This covers 8 oxygen-doped crystals. For each one the table gives distance to the site's neighbours and change in volume per atom, calculated with PBEsol in the unnamed code.

```
crystal  crystal structure                     defect  mean distance to neighbours (Å)  change in volume (%)
Sn3N4                 P31c  O-doped, cell of 28 atoms                            2.082                  1.33
Al2InN3                 Cm  O-doped, cell of 36 atoms                            2.016                  0.37
Li5NCl2               R-3m  O-doped, cell of 32 atoms                            2.099                  0.21
Zr2HfN3              P-3m1  O-doped, cell of 24 atoms                            2.324                  0.07
BaCuN                 C2/c  O-doped, cell of 36 atoms                            1.861                 -0.47
InP              rock salt  O-doped, cell of 32 atoms                            2.715                 -0.93
GaCuSe2              I-42d  O-doped, cell of 40 atoms                            2.280                 -1.80
Al3BAs4               P3m1  O-doped, cell of 32 atoms                            2.049                 -4.36
```

O-doped InP has the largest distance to the site's neighbours, at 2.715 Å. O-doped BaCuN has the smallest, at 1.861 Å. There is no clear trend between distance to the site's neighbours and change in volume per atom in these crystals. Of these crystals, 5 contain nitrogen. Their mean distance to the site's neighbours is 2.076 Å, against 2.348 Å for the rest. O-doped Al2InN3 and O-doped Al3BAs4 have nearly the same distance to the site's neighbours, 2.016 Å and 2.049 Å. Their changes in volume per atom differ clearly: 0.37 % against -4.36 %.